Calculated mean nearest-neighbour distance and formation energy of crystals that contain titanium

Set: 11 crystals that contain titanium. Quantities: mean nearest-neighbour distance and formation energy. Source: SevenNet-l3i5 calculations in SevenNet.

```
crystal                     mean nearest-neighbour distance (Å)  formation energy (eV/atom)
TiCo (CsCl type)                                          2.579                     −0.4369
Zr2HfTiS8 (Amm2)                                          2.447                     −1.3499
Sc2TiAlO6 (P4/mmm)                                        2.011                     −2.7431
CsTiCl3 (cubic perovskite)                                2.753                     −1.6232
CdTiO3 (R-3)                                              1.968                     −2.2688
HfTiO4 (C2/m)                                             1.920                     −3.2931
ZrTiN (P4/nmm)                                            2.148                     −1.1983
ZrHfTiN3 (I4mm)                                           2.193                     −1.7272
TiWC (R3m)                                                2.106                     −0.4539
Sr2TiNbO6 (I4/m)                                          2.136                     −2.9625
TiCr2Sn6 (C222)                                           2.932                      0.1641
```

The formation energy is highest for TiCr2Sn6 and lowest for HfTiO4. The two values are 0.1641 eV/atom and −3.2931 eV/atom. A higher formation energy usually goes with a larger mean nearest-neighbour distance in this table. TiWC goes against this. Its formation energy is higher than that of CsTiCl3 (−0.4539 eV/atom against −1.6232 eV/atom). Yet its mean nearest-neighbour distance is smaller (2.106 Å against 2.753 Å). Split the table by whether the crystals contain oxygen. The 4 that do have a mean formation energy of −2.8169 eV/atom. The others have −0.9465 eV/atom.